The table below lists the work function and density of states near the Fermi level of 13 films with (100) faces, as calculated with vdW-DF2 in SIESTA 5.4.2. The structures used here were relaxed beforehand with PBE, a separate method from the one used for the properties.

```
crystal            crystal structure                     film  work function (eV)  DOS within 0.2 eV of the Fermi level (states/eV per atom)
Sr2LaTaAs4(100)                 C2/m                    7.1 Å                1.33                                                      0.518
LaIrSi3(100)                    I4mm                    8.6 Å                3.95                                                      0.459
Mn3Al5Fe2Ge5(100)                  –  10 Å, Fe at the surface                4.44                                                      0.516
WSiGe(100)                      Cmmm                    4.7 Å                4.82                                                      0.696
BaSrCuO3(100)                   Pmmn                    7.4 Å                1.39                                                      0.156
Na2Mn3Al5Ge5(100)                  –  10 Å, Na at the surface                2.12                                                      0.478
MnAlGe(100)                        –  10 Å, Mn at the surface                4.48                                                      0.519
Mn3Cr2Al5Ge5(100)                  –  10 Å, Cr at the surface                4.43                                                      0.538
TiNiSi2(100)                  Pmn2_1                    7.6 Å                4.26                                                      0.476
TaReSi4(100)                    C2/m                    7.9 Å                4.98                                                      0.569
Ni3Sb(100)                      Pmmn                    8.6 Å                4.54                                                      0.983
TaAl2Ni(100)                   I-4m2                    5.7 Å                4.08                                                      0.725
In4CuAg(100)                    I422                   13.8 Å                3.94                                                      0.461
```

Looking at the density of states near the Fermi level column, Ni3Sb(100) stands at the top with 0.983 states/eV per atom, whereas BaSrCuO3(100), at 0.156 states/eV per atom, has the lowest density of states near the Fermi level of the table. As a broad tendency, the crystals with a larger work function are also the ones with a higher density of states near the Fermi level, though not in every case. Not every pair fits the tendency. The work function of LaIrSi3(100) (3.95 eV) is larger than that of Sr2LaTaAs4(100) (1.33 eV), but the density of states near the Fermi level of LaIrSi3(100), 0.459 states/eV per atom, is lower than the 0.518 states/eV per atom found for Sr2LaTaAs4(100). If the crystals that contain nickel are taken separately, their 3 values of density of states near the Fermi level average 0.728 states/eV per atom, whereas the others average 0.491 states/eV per atom. A similar work function, 4.48 eV for MnAlGe(100) and 4.54 eV for Ni3Sb(100), does not lead to a similar density of states near the Fermi level here: the values are 0.519 states/eV per atom and 0.983 states/eV per atom.